## Volume per atom and density of states near the Fermi level in crystals that contain germanium

For 9 crystals that contain germanium, volume per atom and density of states near the Fermi level were calculated with r2SCAN, using the unnamed plane-wave code. The table gives the results.

| crystal | volume per atom (Å³) | DOS within 0.2 eV of the Fermi level (states/eV per atom) |
|---|---|---|
| CoNiRuGe6 (P3m1) | 15.55 | 0.418 |
| MoSiGe (F222) | 14.22 | 0.247 |
| Ge3Sn (Cmmm) | 21.48 | 0.411 |
| ScZn2Ge2 (I4/mmm) | 17.52 | 0.309 |
| InNi4Ge3 (Im-3m) | 13.28 | 0.450 |
| ScCdGe (P6_3mc) | 19.67 | 0.428 |
| TiNbGe4 (F222) | 16.02 | 0.340 |
| ZrNbGe4 (F222) | 17.10 | 0.304 |
| NiGeAs (half-Heusler) | 15.97 | 0.541 |

No clear link between density of states near the Fermi level and volume per atom appears here.